### Record of minimum optical phonon frequency and longitudinal speed of sound for crystals that contain rhenium

Calculated values of minimum optical phonon frequency and longitudinal speed of sound for 8 crystals that contain rhenium are given below. All runs used MACE-MPA-0 in MACE 0.3.16.

\begin{tabular}{lrrr}
\hline
crystal & structure & min. optical phonon at Γ (cm⁻¹) & longitudinal speed of sound (km/s) \\
\hline
NiReGe & half-Heusler & 136 & 4.43 \\
TaNb2Re & P2/m & 126 & 5.19 \\
ScTaZnRe & F-43m & 125 & 4.62 \\
Re3P & I-42m & -30 & 5.37 \\
ReWO6 & P4/mmm & -42 & 7.26 \\
Re3MoO12 & Pmmm & -70 & 7.43 \\
Re2MoO9 & Cmmm & -93 & 7.20 \\
Re2MoO9 & P4/mmm & -130 & 7.62 \\
\hline
\end{tabular}

A higher longitudinal speed of sound tended to go with a lower minimum optical phonon frequency in this table. Against this tendency, the minimum optical phonon frequency of TaNb2Re (126 cm⁻¹) was higher than that of ScTaZnRe (125 cm⁻¹), even though TaNb2Re had the higher longitudinal speed of sound (5.19 km/s against 4.62 km/s). NiReGe came out with the highest minimum optical phonon frequency (136 cm⁻¹), while Re2MoO9 (P4/mmm) had the lowest minimum optical phonon frequency (−130 cm⁻¹).

In the phonon table, a minus sign marked an imaginary frequency. A structure with such a frequency was not stable in this form.